We calculated the formation energy, minimum optical phonon frequency, elastic constant C44 and lattice parameter a of 6 crystals of space group R-3 that contain chlorine with rVV10, using the unnamed code, and collected the results in the table below.

| crystal | formation energy (eV/atom) | min. optical phonon at Γ (cm⁻¹) | C44 (GPa) | a (Å) |
|---|---|---|---|---|
| Au2ReCl6 | −0.4923 | 36.50 | 6 | 6.5194 |
| ZrCu2Cl6 | −1.3737 | 50.92 | 5 | 6.3615 |
| Na2ReCl6 | −1.3515 | 54.50 | 8 | 6.6940 |
| Cu2GeCl6 | −0.7910 | 54.55 | 5 | 6.2662 |
| Cu2SnCl6 | −0.8895 | 56.53 | 5 | 6.3956 |
| Li2ReCl6 | −1.3429 | 82.46 | 12 | 6.2416 |

Na2ReCl6 and Cu2GeCl6 have nearly the same minimum optical phonon frequency (54.50 cm⁻¹ and 54.55 cm⁻¹), but clearly different elastic constants C44: 8 GPa for Na2ReCl6 and 5 GPa for Cu2GeCl6. The elastic constant C44 does not follow the minimum optical phonon frequency in any obvious way here. The mean elastic constant C44 is 9 GPa for the group of 3 crystals that contain rhenium, against 5 GPa outside that group.